The table lists the lattice parameter a and formation energy of 16 crystals of space group Im-3m that contain cobalt, calculated at the PET-OMat-S level with UPET.

```
crystal    a (Å)  formation energy (eV/atom)
Mn7Co     5.6789                       0.053
Co3NiPt4  6.0024                       0.052
MnFe4Co3  5.6612                       0.007
Mn3Co5    5.7070                      −0.008
Fe7Co     5.6843                      −0.019
Fe4Co3Pt  5.8168                      −0.030
HfV3Co4   5.9463                      −0.111
AlFe3Co4  5.6996                      −0.189
Ga4CoIr3  6.0511                      −0.337
Ti4Co3Ni  5.9688                      −0.374
Ti4FeCo3  5.9462                      −0.401
Ti4Fe3Co  5.9195                      −0.413
Al3FeCo4  5.6959                      −0.463
Al3GaCo4  5.7158                      −0.524
TiAl3Co4  5.7678                      −0.579
Al4Co3Rh  5.7933                      −0.699
```

The formation energy ranges from −0.699 eV/atom for Al4Co3Rh to 0.053 eV/atom for Mn7Co. A comparison of the formation energy with the lattice parameter a yields no discernible pattern across this set. For the 5 entries that contain aluminium, the mean formation energy amounts to −0.491 eV/atom, as against −0.144 eV/atom for the rest.